The following 9 crystals that contain magnesium are listed with their band gap and mean nearest-neighbour distance, as calculated in SIESTA with vdW-DF-cx. The column of mean atomic mass follows directly from each formula.

\begin{tabular}{lrrr}
\hline
crystal & mean atomic mass (u) & band gap (eV) & mean nearest-neighbour distance (Å) \\
\hline
MgIn2O4 (spinel) & 45.42 & 1.79 & 2.10 \\
Ca3MgF8 (Pm-3m) & 24.71 & 6.57 & 2.27 \\
LaMg (CsCl type) & 81.61 & 0.00 & 3.39 \\
MgGeO3 (Cmcm) & 28.99 & 2.27 & 1.96 \\
Mg3Sb2P4 (P-43m) & 48.93 & 0.00 & 2.67 \\
MgSiP2 (Pna2\_1) & 28.58 & 1.81 & 2.33 \\
Ca2MgSe3 (Cc) & 56.90 & 3.11 & 2.68 \\
KLaMgMoO6 (F-43m) & 39.43 & 1.89 & 2.10 \\
MgCdSe2 (R3m) & 73.66 & 1.28 & 2.62 \\
\hline
\end{tabular}

Crystals with a higher mean atomic mass mostly have a larger mean nearest-neighbour distance as well. Compare MgIn2O4 and MgSiP2: mean atomic mass 45.42 u against 28.58 u, mean nearest-neighbour distance 2.10 Å against 2.33 Å. Here the higher mean atomic mass comes with a mean nearest-neighbour distance that is smaller. Of the crystals listed, LaMg has the largest mean nearest-neighbour distance and MgGeO3 the smallest.